**Crystals of space group Fd-3m, calculated mean nearest-neighbour distance and density**

Below are calculated values of the mean nearest-neighbour distance and density for 9 crystals of space group Fd-3m. The method throughout was PET-MAD-S 1.6+D3(BJ), run in UPET 0.3.1. The mean atomic mass given in the table is simply taken from the formula of each crystal.

| crystal | mean nearest-neighbour distance (Å) | mean atomic mass (u) | density (g/cm³) |
|---|---|---|---|
| SiO2 | 1.6006 | 20.03 | 2.0 |
| GeO2 | 1.7109 | 34.88 | 2.8 |
| Si3N4 | 1.7955 | 20.04 | 4.1 |
| TiO2 | 1.8029 | 26.62 | 1.8 |
| SnO2 | 1.9036 | 50.24 | 2.9 |
| Ge3N4 | 1.9113 | 39.13 | 6.6 |
| VAgO3 | 1.9836 | 41.36 | 5.8 |
| Sn3N4 | 2.1136 | 58.88 | 7.5 |
| HfS2 | 2.5408 | 80.87 | 5.9 |

Mean nearest-neighbour distance and mean atomic mass broadly go together here: a larger mean nearest-neighbour distance usually comes with a higher mean atomic mass. Si3N4 goes against this: its mean nearest-neighbour distance is larger than that of GeO2 (1.7955 Å against 1.7109 Å), yet its mean atomic mass is lower (20.04 u against 34.88 u). Of the crystals listed, HfS2 has the largest mean nearest-neighbour distance, at 2.5408 Å, whilst SiO2 has the smallest, at 1.6006 Å.